For this exercise I calculated the band gaps of 10 crystals that contain oxygen with LDA, running CP2K, and collected the results in the table below. The formula alone fixes the mean atomic mass, so this column does not depend on the calculations.

| crystal | mean atomic mass (u) | band gap (eV) |
|---|---|---|
| LaFeAsO (P4/nmm) | 71 | 0.0 |
| Zr2CO (R-3m) | 53 | 0.0 |
| Ti2MnO4 (F-43m) | 31 | 0.0 |
| ZnCdO2 (P4/mmm) | 52 | 0.0 |
| CuSnO2 (P4/nmm) | 54 | 0.0 |
| FeSiGeO6 (P2) | 28 | 0.4 |
| AlInCu2O4 (R-3m) | 42 | 0.6 |
| ZrTiGe2O8 (Immm) | 34 | 1.3 |
| Mg3Zn5O8 (Amm2) | 33 | 1.4 |
| La3In4BiO12 (Pm) | 64 | 2.9 |

The band gap and mean atomic mass columns show no clear relation to each other.